Using SevenNet and SevenNet-0, we calculated the volume per atom and maximum zone-centre phonon frequency without LO shift for 11 crystals that contain calcium, and the table shows the results.

```
crystal,structure,volume per atom (Å³),"max. phonon at Γ, no LO shift (cm⁻¹)"
SrCaRuSnO6,P4mm,13.4,684.7
Rb2SrCaBr6,P2_1/c,38.2,182.5
CaSc2HfO6,P4/mmm,12.6,826.0
Ca2PH3O6,P-62m,10.8,3812.4
CaTiS3,P4mm,23.8,480.1
K2CaSiO4,I-42m,16.7,838.7
Ca2ZrTaO6,P4/mmm,13.8,687.7
CaCl2,Pnnm,29.3,235.5
Ca2SbF,P4/mmm,25.5,186.3
Ca2TiSbO6,P4/mmm,13.0,577.6
CaCu2Sn2,I4/mmm,21.7,166.7
```

- Ca2PH3O6 has the highest maximum zone-centre phonon frequency without LO shift in the table, at 3812.4 cm⁻¹, and CaCu2Sn2 the lowest, at 166.7 cm⁻¹.
- Crystals with a higher maximum zone-centre phonon frequency without LO shift tend to have a smaller volume per atom, though not in every case.
- The trend does not hold for K2CaSiO4 and Ca2TiSbO6. With 838.7 cm⁻¹ against 577.6 cm⁻¹, K2CaSiO4 is the one whose maximum zone-centre phonon frequency without LO shift is higher, but its volume per atom is larger (16.7 Å³ against 13.0 Å³).
- The comparison of CaCl2 with CaCu2Sn2 also goes against the trend. The maximum zone-centre phonon frequency without LO shift of CaCl2 is higher (235.5 cm⁻¹ versus 166.7 cm⁻¹), while its volume per atom (29.3 Å³) is larger than that of CaCu2Sn2 (21.7 Å³).

Not all of these crystals are necessarily real. Calculations of this kind do not show which ones can be made, and a few exist only on paper.